For 10 films with (10-10) faces that contain arsenic, the band gap and surface energy were obtained from PBEsol calculations carried out in the unnamed code, and the results are compiled below.

| crystal | crystal structure | film | band gap (eV) | surface energy (J/m²) |
|---|---|---|---|---|
| ZrRuAs(10-10) | P-62m | 22.7 Å | 0.00 | 2.309 |
| BaCu4As2(10-10) | R-3m | 4.8 Å | 0.00 | 1.027 |
| Ca3Ag3SbAs2(10-10) | P-62m | 6.2 Å | 0.00 | 1.032 |
| Hf3As2S3(10-10) | P-62m | 12.3 Å | 0.00 | 1.532 |
| NbMoAs2(10-10) | P-3m1 | 11.5 Å | 0.00 | 1.566 |
| In6SbAs2P3(10-10) | P31m | 19.2 Å | 0.51 | 0.503 |
| InAs(10-10) | wurtzite | 11.2 Å | 0.58 | 0.468 |
| GaAs(10-10) | wurtzite | 13.8 Å | 0.84 | 0.591 |
| Al3In3SbAs3P2(10-10) | P31m | 18.6 Å | 0.98 | 0.587 |
| AlAs(10-10) | wurtzite | 13.9 Å | 1.41 | 0.709 |

Crystals with a larger band gap tend to show a lower surface energy. One counterexample is found in AlAs(10-10), whose band gap is larger than that of In6SbAs2P3(10-10) (1.41 eV against 0.51 eV) while its surface energy is higher (0.709 J/m² against 0.503 J/m²).